Computed minimum direct gaps of crystals of space group Imm2

For 10 crystals of space group Imm2, we calculated minimum direct gaps with HSE06 as implemented in VASP, and the results are collected below. Before these calculations, the crystal structures were relaxed with a different method, r2SCAN. The formula alone gives the mean atomic mass, so that column does not depend on the calculations.

```
crystal      mean atomic mass (u)  minimum direct gap (eV)
Ga2S3                       47.13                     2.77
YAlGaN3                     37.94                     2.64
Ga2Se3                      75.27                     1.72
Ga2Te3                     104.45                     1.15
Sc2GeTe3Se                  89.19                     1.07
AlIn2SbAs2                  88.04                     0.69
YGaInN3                     52.58                     1.79
Al3Ga2Sb5                   82.92                     1.55
Al2Ga3Sb4As                 82.51                     1.07
LaYAl2O6                    37.78                     5.72
```

Looking at the minimum direct gap, LaYAl2O6 sits at the top with 5.72 eV, while AlIn2SbAs2 is at the bottom with 0.69 eV. If you compare crystals two at a time, the one with the larger minimum direct gap mostly has the lower mean atomic mass. The tendency does not hold for Ga2Te3 and AlIn2SbAs2. The minimum direct gap is 1.15 eV for Ga2Te3 and 0.69 eV for AlIn2SbAs2, while the mean atomic mass is 104.45 u and 88.04 u respectively, so the mean atomic mass of Ga2Te3 is higher. In the series Ga2S3 2.77 eV, Ga2Se3 1.72 eV, Ga2Te3 1.15 eV, only one element changes, moving down its group, and the minimum direct gap falls at every step. The 3 crystals that contain yttrium have a mean minimum direct gap of 3.38 eV, and the others one of 1.43 eV.